Below, 9 films that contain tin are listed together with their electron affinity, ionisation energy and band gap, which were obtained from PBEsol calculations in SIESTA. Before the values were calculated, the structures were relaxed with r2SCAN.

| crystal | crystal structure | film | electron affinity (eV) | ionisation energy (eV) | band gap (eV) |
|---|---|---|---|---|---|
| Sn3TeSeS(11-20) | P3m1 | 8.5 Å | 3.7 | 4.51 | 0.8 |
| GeSn(10-10) | wurtzite | 3.7 Å, H-capped | 3.2 | 4.75 | 1.5 |
| SrAlSnH(11-20) | P3m1 | 4.5 Å | 3.1 | 3.53 | 0.4 |
| Ge3Sn(11-20) | R3m | 4.2 Å, H-capped | 3.0 | 4.81 | 1.8 |
| Si2Ge3Sn(11-20) | P3m1 | 4.1 Å, H-capped | 2.8 | 4.92 | 2.1 |
| NaSnP(11-20) | P6_3mc | 7.9 Å | 2.5 | 3.45 | 1.0 |
| SrSnS2(010) | P2_1/c | 5.8 Å | 2.1 | 3.83 | 1.7 |
| SnC(110) | zinc blende | 3.6 Å, H-capped | 1.9 | 4.98 | 3.1 |
| BaSnS2(010) | P2_1/c | 18.1 Å | 1.8 | 3.65 | 1.8 |

Crystals with a larger band gap tend to have a higher ionisation energy as well. One exception is given by BaSnS2(010), whose band gap (1.8 eV) is larger than that of GeSn(10-10) (1.5 eV) while its ionisation energy (3.65 eV) is lower than that of GeSn(10-10) (4.75 eV). For the 3 entries that contain germanium, the mean ionisation energy comes to 4.83 eV. The other entries give a mean of 3.99 eV.